# Calculated density, formation energy and band gap: crystals of space group Pmma

Here 10 crystals of space group Pmma are listed with density, formation energy and band gap. These values were calculated in the unnamed plane-wave code with rVV10.

\begin{tabular}{lrrr}
\hline
crystal & density (g/cm³) & formation energy (eV/atom) & band gap (eV) \\
\hline
ThCaBr6 & 5.3 & -2.14 & 2.093 \\
CaHfBr6 & 5.2 & -1.79 & 1.019 \\
HfPbCl6 & 4.5 & -1.45 & 0.000 \\
TiPbCl6 & 3.6 & -1.33 & 0.000 \\
ZnSnO2 & 4.9 & -1.26 & 0.000 \\
MnPbCl6 & 3.7 & -0.95 & 0.000 \\
SnPbCl6 & 3.9 & -0.95 & 0.000 \\
AlBN2 & 2.3 & -0.89 & 2.250 \\
WMoTe4 & 8.2 & -0.08 & 0.749 \\
InBN2 & 4.8 & 0.04 & 0.161 \\
\hline
\end{tabular}

The formation energy ranges from -2.14 eV/atom for ThCaBr6 to 0.04 eV/atom for InBN2. In this table the formation energy and the density show no clear relation.